Calculated minimum direct gap, formation energy, volume per atom and density of crystals that contain ruthenium

For 7 crystals that contain ruthenium, the table gives the minimum direct gap, formation energy, volume per atom and density as obtained from LAK calculations carried out with VASP.

```
crystal,structure,minimum direct gap (eV),formation energy (eV/atom),volume per atom (Å³),density (g/cm³)
TaRuSb,half-Heusler,2.22,-0.4817,20.1,11.127
TaRuP,half-Heusler,1.88,-0.5939,16.9,10.256
RuP4,P2_1/c,1.34,-0.4565,16.0,4.669
TaRuAs,half-Heusler,1.29,-0.5273,18.0,11.000
TaRuBi,half-Heusler,0.97,0.0133,21.4,12.724
Ru4SiGe3,R3,0.35,-0.3563,14.5,9.309
RuGe,P2_13,0.34,-0.2819,14.9,9.693
```

The volume per atom and the density go roughly hand in hand: a larger volume per atom usually comes with a higher density. RuP4 and Ru4SiGe3 go against this trend. RuP4 has the larger volume per atom of the two (16.0 Å³ against 14.5 Å³), yet its density, 4.669 g/cm³, is lower than that of Ru4SiGe3, 9.309 g/cm³. For any crystal, the density is the ratio of the mean atomic mass to the volume per atom. In units of u and Å³, this ratio must be multiplied by 1.6605 to express the density in g/cm³.